# Computed change in volume per atom and substitution energy of copper-doped crystals

Calculated change in volume per atom and substitution energy for 19 copper-doped crystals are given in the table. The calculations used PBEsol as implemented in the unnamed code.

```
crystal,crystal structure,defect,change in volume (%),substitution energy (eV)
FeAu7,I4/mmm,"Cu-doped, cell of 32 atoms",-0.19,-0.938
CoPdO2,R-3m,"Cu-doped, cell of 28 atoms",-0.62,0.088
CoF2,P4_2/mnm,"Cu-doped, −1.6% biaxial strain in the (001) plane, cell of 24 atoms",0.18,0.233
Ru,fcc,"Cu-doped, cell of 27 atoms",-0.34,0.469
FeCoPt2,P4/mmm,"Cu-doped, cell of 32 atoms",-0.12,0.477
PtS,P4_2/m,"Cu-doped, cell of 32 atoms",-0.09,0.681
ZnSnAs2,I-42d,"Cu-doped, cell of 32 atoms",-1.00,0.717
ZnGeP2,I-42d,"Cu-doped, cell of 40 atoms",-0.77,0.741
Ba3Al3Ga2,P6_3/mmc,"Cu-doped, cell of 32 atoms",-0.45,0.973
Pt4Si3Ge,Pm,"Cu-doped, cell of 32 atoms",-0.65,1.237
CoNiPt2Si4,Pm,"Cu-doped, cell of 32 atoms",0.62,1.329
ThGaIr,P-62m,"Cu-doped, cell of 27 atoms",-0.10,1.389
Cd6Se5S,R3,"Cu-doped, cell of 24 atoms",-2.98,1.517
Zn4SeS3,R3m,"Cu-doped, cell of 32 atoms",-0.85,1.654
AlRu,CsCl type,"Cu-doped, cell of 32 atoms",-0.35,2.216
MgZnSn2O6,R3,"Cu-doped, cell of 40 atoms",-0.15,2.499
ZrHfTi2S8,Pm,"Cu-doped, cell of 24 atoms",0.80,4.984
SiC,P3m1,"Cu-doped, cell of 70 atoms",0.35,5.298
TiO2,I4_1/amd,"Cu-doped, cell of 54 atoms",-0.18,10.089
```

Of the crystals listed, Cu-doped ZrHfTi2S8 has the largest change in volume per atom, at 0.80 %, while Cu-doped Cd6Se5S has the smallest, at −2.98 %. The change in volume per atom and the substitution energy vary largely independently of each other in these data. The defect energies are for neutral defects, with atoms exchanged against the pure elements.